# Electron affinity, ionisation energy, minimum direct gap and surface energy computed for films that contain chlorine

The electron affinity, ionisation energy, minimum direct gap and surface energy given here for 16 films that contain chlorine are results of r2SCAN calculations carried out with VASP.

| crystal | crystal structure | film | electron affinity (eV) | ionisation energy (eV) | minimum direct gap (eV) | surface energy (J/m²) |
|---|---|---|---|---|---|---|
| Li2ClF(110) | P4/mmm | 11.8 Å | 0.6 | 7.82 | 7.3 | −0.1 |
| CaClF(11-20) | P6_3/mmc | 9.8 Å | 1.0 | 6.78 | 5.8 | 0.7 |
| KClO3(11-20) | R3m | 17.1 Å | 0.9 | 6.67 | 5.7 | 0.2 |
| RbK2Cl3(010) | Immm | 12.7 Å | 0.8 | 6.42 | 5.6 | 0.1 |
| SrCl2(110) | fluorite | 17.1 Å | 1.1 | 6.45 | 5.3 | 0.3 |
| YClO(100) | P4/nmm | 7.7 Å | 1.8 | 7.04 | 5.3 | 0.8 |
| LaClO(101) | P4/nmm | 14.2 Å | 1.9 | 6.40 | 4.6 | 1.0 |
| CdCl2(001) | Pnnm | 3.9 Å | 4.2 | 8.23 | 4.0 | 0.2 |
| Cs2NaInCl6(110) | Fm-3m | 7.4 Å | 3.3 | 7.19 | 3.9 | 0.2 |
| CsGeCl3(11-20) | R3m | 7.7 Å | 2.5 | 6.06 | 3.6 | 0.1 |
| Cs2SnCl6(110) | Fm-3m | 7.3 Å | 4.0 | 7.50 | 3.5 | 0.1 |
| AgCl(001) | rock salt | 11.1 Å | 4.1 | 5.77 | 2.7 | 0.2 |
| TlCl(110) | rock salt | 11.2 Å | 3.1 | 5.48 | 2.4 | 0.2 |
| SrBiClO2(100) | Cmcm | 11.4 Å | 4.1 | 6.14 | 2.1 | 1.0 |
| YTeCl(11-20) | P6_3mc | 6.4 Å | 3.3 | 5.16 | 1.9 | 0.5 |
| Ba2PCl(11-20) | R-3m | 6.9 Å | 2.0 | 2.90 | 0.9 | 0.7 |

- Li2ClF(110) has the largest minimum direct gap of the table, 7.3 eV, and Ba2PCl(11-20) the smallest, 0.9 eV.
- The electron affinity mostly decreases as the minimum direct gap increases.
- CdCl2(001) does not follow this tendency. Compared with Ba2PCl(11-20), it has the larger minimum direct gap (4.0 eV against 0.9 eV), but the larger electron affinity (4.2 eV against 2.0 eV).